We ran PBE+D3 calculations in CP2K for 10 sheets that contain bismuth, and the table shows the resulting mean nearest-neighbour distance, band gap and layer spacing.

| crystal | form | mean nearest-neighbour distance (Å) | band gap (eV) | layer spacing (Å) |
|---|---|---|---|---|
| Bi2S2O | 2 layers | 2.532 | 0.713 | 14.0356 |
| BiSbTe2Se | turned 180°, Te over Se | 3.040 | 0.505 | 10.2442 |
| Bi2S3 | 2 layers | 2.805 | 0.703 | 9.1568 |
| Bi3Se4 | 2 layers | 2.930 | 0.000 | 12.5310 |
| InBiSe3 | 2 layers | 2.792 | 0.575 | 9.4679 |
| Bi2Se2S | 2 layers | 2.899 | 0.543 | 9.5048 |
| BiSbTe3 | 2 layers | 3.082 | 0.402 | 10.2481 |
| Bi2Te3 | 2 layers | 3.126 | 0.551 | 10.2460 |
| InBi2SbS6 | 2 layers | 2.589 | 1.008 | 8.8919 |
| Bi3SbTe6 | 2 layers | 3.092 | 0.453 | 10.2993 |

There is a general trend in the table for the band gap to be smaller where the mean nearest-neighbour distance is larger. One exception is Bi2Te3. Its mean nearest-neighbour distance is larger than that of Bi3Se4 (3.126 Å against 2.930 Å), yet its band gap is larger (0.551 eV against 0.000 eV).